**Crystals of space group P-6 that contain carbon: bulk modulus, lattice parameter a, elastic constant C44 and Young's modulus**

Here we list 6 crystals of space group P-6 that contain carbon together with their bulk modulus, lattice parameter a, elastic constant C44 and Young's modulus. The values are results of PET-OMAD-S calculations that we run in UPET.

| crystal | bulk modulus (GPa) | a (Å) | C44 (GPa) | Young's modulus (GPa) |
|---|---|---|---|---|
| NbVC2 | 252.50 | 5.12 | 99.7 | 276.0 |
| TaNb2V3C6 | 255.68 | 5.12 | 104.3 | 284.4 |
| Ta2NbV3C6 | 258.43 | 5.12 | 108.2 | 292.3 |
| TaVC2 | 261.36 | 5.12 | 114.1 | 300.0 |
| Ta3V2WC6 | 270.73 | 5.15 | 128.8 | 322.4 |
| Ta3VW2C6 | 276.52 | 5.20 | 146.0 | 353.8 |

Sorting the crystals by bulk modulus gives exactly the same order as sorting them by Young's modulus. Of all crystals in the table, Ta3VW2C6 has the highest Young's modulus (353.8 GPa) and NbVC2 the lowest (276.0 GPa). The 3 crystals that contain niobium have a mean Young's modulus of 284.2 GPa, the others one of 325.4 GPa.